## Films that contain indium: ionisation energy, band gap and electron affinity

Below are 6 films that contain indium. Their ionisation energy, band gap and electron affinity were calculated with r2SCAN+SOC. The program was the unnamed code. The atomic positions and cells had already been relaxed with PBE.

| crystal | crystal structure | film | ionisation energy (eV) | band gap (eV) | electron affinity (eV) |
|---|---|---|---|---|---|
| ScInN2(110) | P4/mmm | 4.6 Å | 3.93 | 0.229 | 3.704 |
| GaInSbP(11-20) | R3m | 6.4 Å | 5.06 | 0.382 | 4.674 |
| AlInSbN(11-20) | P3m1 | 3.9 Å | 5.30 | 1.741 | 3.557 |
| InAs(110) | zinc blende | 4.4 Å | 5.35 | 1.795 | 3.550 |
| In2Te2S(010) | Cm | 4.3 Å | 5.61 | 1.930 | 3.677 |
| AlInP2(11-20) | R3m | 12.1 Å | 5.68 | 1.605 | 4.079 |

GaInSbP(11-20) has the largest electron affinity, with 4.674 eV. InAs(110) has the smallest, with 3.550 eV. The electron affinity and the band gap tend to move in opposite directions. There may be exceptions. The tendency does not hold for GaInSbP(11-20) and ScInN2(110). The electron affinity of GaInSbP(11-20) is 4.674 eV, that of ScInN2(110) is 3.704 eV. The band gap of GaInSbP(11-20) is 0.382 eV, that of ScInN2(110) is 0.229 eV, so it is larger for GaInSbP(11-20). ScInN2(110) and In2Te2S(010) have nearly the same electron affinity: 3.704 eV and 3.677 eV. Their band gaps differ clearly: 0.229 eV and 1.930 eV.